**Computed maximum zone-centre phonon frequency without LO shift, formation energy and shear modulus for crystals of three elements**

Values for maximum zone-centre phonon frequency without LO shift, formation energy and shear modulus of 10 crystals of three elements come from SevenNet-0 calculations run in SevenNet 0.13.0.

```
crystal           max. phonon at Γ, no LO shift (cm⁻¹)  formation energy (eV/atom)  shear modulus (GPa)
NbBiO4 (Cmmm)                                   702.42                      -1.976                 52.7
CrMo3N4 (P2/m)                                  615.18                      -0.472                131.8
Ta2NbC3 (I4/mmm)                                596.72                      -0.607                132.7
Sc5InN6 (C2/m)                                  574.38                      -1.605                102.1
Ni2RuSi6 (P-3m1)                                359.51                      -0.403                 12.3
TaNbSi4 (Pmma)                                  348.05                      -0.480                 46.2
CoWGe (P-62m)                                   267.83                      -0.087                 46.2
Co3Ni3Ru2 (P4mm)                                248.55                       0.099                 62.0
Co3NiCu2 (C2/m)                                 247.88                       0.112                 52.0
Cu3AuSn4 (P2/m)                                 206.86                      -0.072                 16.4
```

A higher maximum zone-centre phonon frequency without LO shift usually goes with a lower formation energy. Compare CrMo3N4 and Sc5InN6: the maximum zone-centre phonon frequency without LO shift of CrMo3N4 is higher (615.18 cm⁻¹ against 574.38 cm⁻¹), while its formation energy is higher (-0.472 eV/atom against -1.605 eV/atom). At 702.42 cm⁻¹, the maximum zone-centre phonon frequency without LO shift of NbBiO4 is the highest here. The maximum zone-centre phonon frequency without LO shift of Cu3AuSn4, 206.86 cm⁻¹, is the lowest. For the 3 entries that contain cobalt, the maximum zone-centre phonon frequency without LO shift averages 254.75 cm⁻¹. The remaining ones average 486.16 cm⁻¹.